Using TASK in VASP 6.6.1, we calculated the band gaps of 17 crystals that contain phosphorus, which the table below summarizes. All structures used here were relaxed beforehand with r2SCAN. The column of mean atomic mass is determined by the formula, not by the calculations.

```
crystal     structure  mean atomic mass (u)  band gap (eV)
AlBPN          Pmc2_1                  20.7            1.4
GaBPN          Pmc2_1                  31.4            1.0
Al3InPN3           Pm                  33.6            0.8
ZnSiP2          I-42d                  38.9            2.0
MgGeP2          P-4m2                  39.7            1.1
Zn3Si2GeP6         C2                  42.6            1.4
AlGa2P3          P3m1                  43.2            2.5
Ge4P7N             R3                  43.4            0.0
Al6As5P          P3m1                  47.3            2.8
BaMg2P2        I4/mmm                  49.6            1.6
GaP          P4_2/mnm                  50.3            2.0
YP          rock salt                  59.9            0.0
AlPSe4            I-4                  62.3            2.3
AlIn2AsP2        P3m1                  65.6            2.2
MgCdPb2P4         I-4                  84.4            0.7
Ga4Sb3P         P-43m                  84.4            0.7
GaIn4Bi2P3       Imm2                 104.0            0.0
```

Separating the 6 crystals that contain aluminium from the rest gives a mean band gap of 2.0 eV for this group and 1.0 eV for the remainder. In this table, the band gap and the mean atomic mass vary largely independently of each other.